**Calculated effective electron mass and volume per atom of crystals that contain lanthanum**

The following table gives 7 crystals that contain lanthanum together with their effective electron mass and volume per atom, as obtained from optB88-vdW calculations run in SIESTA.

| crystal | structure | electron mass (mₑ) | volume per atom (Å³) |
|---|---|---|---|
| KLaHfTiO6 | Pm | 1.128 | 13.1 |
| La2ZnP2Te | P-6m2 | 0.578 | 33.7 |
| LaIO | P4/nmm | 1.032 | 26.6 |
| RbLaO2 | R-3m | 0.681 | 19.8 |
| LaYO3 | P3m1 | 1.091 | 15.2 |
| LaAuO2 | Pnnm | 0.450 | 17.2 |
| LaY2ScO6 | Cm | 1.095 | 13.9 |

Crystals with a larger volume per atom tend to have a smaller effective electron mass, although the trend is not strict. One exception is worth pointing out: LaIO has a larger volume per atom than LaAuO2 (26.6 Å³ against 17.2 Å³), but its effective electron mass is larger, 1.032 mₑ compared with 0.450 mₑ.